### Birefringence, refractive index and effective hole mass of crystals that contain oxygen

This table holds birefringence, refractive index and effective hole mass for 9 crystals that contain oxygen, all calculated in VASP at the PBEsol level.

| crystal | birefringence, extraordinary less ordinary index | long-wavelength refractive index | hole mass (mₑ) |
|---|---|---|---|
| Y2TeO2 (I4/mmm) | -0.41 | 2.7 | 0.41 |
| ZrTi3O8 (I-42m) | -0.35 | 2.7 | 1.40 |
| La2SeO2 (P-3m1) | 0.02 | 2.4 | 0.95 |
| LaGaO3 (R-3c) | -0.06 | 2.2 | 1.29 |
| TlTcO4 (I4_1/a) | -0.07 | 2.1 | 1.13 |
| YAlO3 (R-3) | -0.04 | 2.0 | 1.62 |
| MgP2O6 (P4_2/mnm) | 0.05 | 1.9 | 1.63 |
| Mg4SiSnO8 (P3m1) | 0.06 | 1.8 | 3.34 |
| K2Al2Sb2O7 (P-3m1) | -0.12 | 1.8 | 2.95 |

At the top of the effective hole mass range is Mg4SiSnO8 with 3.34 mₑ. At the bottom is Y2TeO2 with 0.41 mₑ. A higher refractive index generally goes with a smaller effective hole mass, though not in every case. ZrTi3O8 and TlTcO4 go against this tendency. ZrTi3O8 has the higher refractive index (2.7 against 2.1), yet its effective hole mass is larger: 1.40 mₑ against 1.13 mₑ.